The table lists the lattice parameter a and density of states near the Fermi level of 11 crystals with the Heusler structure, calculated with vdW-DF-C09 in SIESTA.

| crystal | a (Å) | DOS within 0.2 eV of the Fermi level (states/eV per atom) |
|---|---|---|
| LiMg2Ga | 6.6526 | 0.265 |
| MgInAg2 | 6.6806 | 0.201 |
| LuInAu2 | 6.8260 | 0.397 |
| TiAlNi2 | 5.8512 | 0.854 |
| YInAu2 | 6.8994 | 0.401 |
| TiGaNi2 | 5.8391 | 0.832 |
| TiInNi2 | 6.0536 | 0.865 |
| V2RuRe | 5.9960 | 0.937 |
| LiMg2Zn | 6.5610 | 0.247 |
| TiNi2Sn | 6.0611 | 0.657 |
| MnAlNi2 | 5.7260 | 0.678 |

YInAu2 has the largest lattice parameter a in the table, 6.8994 Å. The smallest is that of MnAlNi2, 5.7260 Å. Crystals with a higher density of states near the Fermi level tend to have a smaller lattice parameter a. An exception is YInAu2: its density of states near the Fermi level is higher than that of LiMg2Zn (0.401 states/eV per atom against 0.247 states/eV per atom), yet its lattice parameter a is larger (6.8994 Å against 6.5610 Å). For the 5 members that contain nickel, the mean lattice parameter a is 5.9062 Å. For all other members it is 6.6026 Å. Values of lattice parameter a along a group: TiAlNi2 5.8512 Å, TiGaNi2 5.8391 Å, TiInNi2 6.0536 Å. The steps down the group do not all change the lattice parameter a in the same direction.